Defect formation energy and maximum shift of a host atom across point defects in crystals that contain sulfur

The table below lists defect formation energy and maximum shift of a host atom for 16 point defects in crystals that contain sulfur. All values were calculated with PET-OMat-S+D3(BJ) in UPET.

```json
[
  {"crystal": "MoSeS", "crystal structure": "P-6m2", "defect": "Se-on-S antisite, cell of 24 atoms", "defect formation energy (eV)": 0.459, "max. shift of a host atom (Å)": 0.03},
  {"crystal": "W4SeS7", "crystal structure": "Pm", "defect": "S vacancy (site 1 of 7), cell of 23 atoms", "defect formation energy (eV)": 3.613, "max. shift of a host atom (Å)": 0.04},
  {"crystal": "Ga2SeS", "crystal structure": "–", "defect": "S-on-Se antisite, sheet, cell of 36 atoms", "defect formation energy (eV)": -0.398, "max. shift of a host atom (Å)": 0.04},
  {"crystal": "NiPS3", "crystal structure": "C2/m", "defect": "P-on-Ni antisite, cell of 30 atoms", "defect formation energy (eV)": 1.220, "max. shift of a host atom (Å)": 0.06},
  {"crystal": "WSeS", "crystal structure": "P-6m2", "defect": "S vacancy (site 1 of 2), cell of 47 atoms", "defect formation energy (eV)": 3.833, "max. shift of a host atom (Å)": 0.06},
  {"crystal": "WMoS4", "crystal structure": "R3m", "defect": "W vacancy, cell of 23 atoms", "defect formation energy (eV)": 6.319, "max. shift of a host atom (Å)": 0.06},
  {"crystal": "SeS2", "crystal structure": "C2", "defect": "S-on-Se antisite, cell of 24 atoms", "defect formation energy (eV)": -0.053, "max. shift of a host atom (Å)": 0.09},
  {"crystal": "Sb2S3", "crystal structure": "R-3m", "defect": "S-on-Sb antisite, +1.5% biaxial strain in the (0001) plane, cell of 35 atoms", "defect formation energy (eV)": 0.991, "max. shift of a host atom (Å)": 0.16},
  {"crystal": "GaInS2", "crystal structure": "P-6m2", "defect": "Ga-on-In antisite, cell of 32 atoms", "defect formation energy (eV)": -0.271, "max. shift of a host atom (Å)": 0.20},
  {"crystal": "HfS2", "crystal structure": "–", "defect": "S vacancy, sheet, cell of 35 atoms", "defect formation energy (eV)": 3.361, "max. shift of a host atom (Å)": 0.37},
  {"crystal": "HfSnSeS3", "crystal structure": "P3m1", "defect": "Sn interstitial, cell of 25 atoms", "defect formation energy (eV)": 1.093, "max. shift of a host atom (Å)": 0.46},
  {"crystal": "KAuS", "crystal structure": "Cmcm", "defect": "Au interstitial, cell of 25 atoms", "defect formation energy (eV)": 1.727, "max. shift of a host atom (Å)": 0.61},
  {"crystal": "Na4Ag4Te2SeS", "crystal structure": "I4mm", "defect": "Se-on-Ag antisite, cell of 24 atoms", "defect formation energy (eV)": 1.025, "max. shift of a host atom (Å)": 0.64},
  {"crystal": "W2TeS3", "crystal structure": "P3m1", "defect": "W interstitial, cell of 25 atoms", "defect formation energy (eV)": 3.811, "max. shift of a host atom (Å)": 0.99},
  {"crystal": "BiSCl", "crystal structure": "Pnma", "defect": "Bi interstitial, cell of 25 atoms", "defect formation energy (eV)": 1.920, "max. shift of a host atom (Å)": 1.42},
  {"crystal": "GaIn3Se2S2", "crystal structure": "P3m1", "defect": "In interstitial, cell of 33 atoms", "defect formation energy (eV)": 1.038, "max. shift of a host atom (Å)": 2.52}
]
```

The In interstitial in GaIn3Se2S2 has the largest maximum shift of a host atom in the table, at 2.52 Å. The Se-on-S antisite in MoSeS has the smallest, at 0.03 Å. There is no clear link between maximum shift of a host atom and defect formation energy among these crystals. Each defect is neutral. Its energy is for atoms exchanged with the pure elements.